On the density, mean nearest-neighbour distance and formation energy of crystals that contain antimony

For 10 crystals that contain antimony, the density, mean nearest-neighbour distance and formation energy were computed with Quantum ESPRESSO using rev-vdW-DF2. The values are collected in the table below.

| crystal | density (g/cm³) | mean nearest-neighbour distance (Å) | formation energy (eV/atom) |
|---|---|---|---|
| SnPbSbF (Amm2) | 7.28 | 2.87 | -0.6384 |
| AlGe2SbS5 (P3m1) | 4.09 | 2.59 | -0.5376 |
| YGe2SbTe5 (P3m1) | 6.06 | 2.98 | -0.4688 |
| B6SbN5 (R32) | 3.27 | 1.55 | -0.3804 |
| GeBi2Sb2Se7 (P3m1) | 6.56 | 2.85 | -0.3099 |
| B2SbN3 (R-3c) | 4.69 | 1.60 | -0.2246 |
| MoSbS3 (P3m1) | 4.94 | 2.50 | -0.2110 |
| AlGe2SbTe5 (P3m1) | 6.03 | 2.91 | -0.1742 |
| GaSb (Pa-3) | 5.93 | 2.66 | -0.0500 |
| BSbAs2 (P3m1) | 5.12 | 2.32 | 0.3743 |

Within this set, BSbAs2 shows the highest formation energy and SnPbSbF the lowest. In this set, knowing the formation energy of a crystal says little about its mean nearest-neighbour distance. Averaged over the 3 crystals that contain boron, the formation energy is -0.0769 eV/atom, whereas the others average -0.3414 eV/atom.